Below you will find 9 point defects in crystals that contain tellurium. Their density of states near the Fermi level, distance to the site's neighbours and change in volume per atom were computed with PBE in VASP 6.6.1.

| crystal | crystal structure | defect | DOS within 0.4 eV of the Fermi level (states/eV per atom) | mean distance to neighbours (Å) | change in volume (%) |
|---|---|---|---|---|---|
| GaIn2Te3 | P-3m1 | 25% Sn | 0.4 | 3.17 | 1.440 |
| GeSb2Te4 | R-3m | Al-doped, cell of 28 atoms | 0.4 | 2.88 | 0.101 |
| ZrTe | WC type | 12.5% Ti | 0.3 | 2.87 | −1.294 |
| MnTe | NiAs type | Fe-doped, −3% biaxial strain in the (0001) plane, cell of 36 atoms | 0.4 | 2.79 | −0.567 |
| PdPtTe2 | Pm | 12.5% Al | 0.2 | 2.73 | 0.561 |
| PdPtTe2Se2 | Pm | I-doped, cell of 24 atoms | 0.4 | 2.72 | 1.307 |
| Ni5Te8 | P-3m1 | 6.25% I | 0.6 | 2.71 | 1.319 |
| Ta2Ag2Te3S3 | Amm2 | 16.7% As | 0.3 | 2.71 | 0.437 |
| CoNiTe2 | P-3m1 | 16.7% Sb | 0.8 | 2.64 | −0.797 |

The largest change in volume per atom in the table belongs to GaIn2Te3 with 25% Sn (1.440 %). The smallest change in volume per atom belongs to ZrTe with 12.5% Ti (−1.294 %). Knowing the change in volume per atom of one of these crystals tells you little about its distance to the site's neighbours.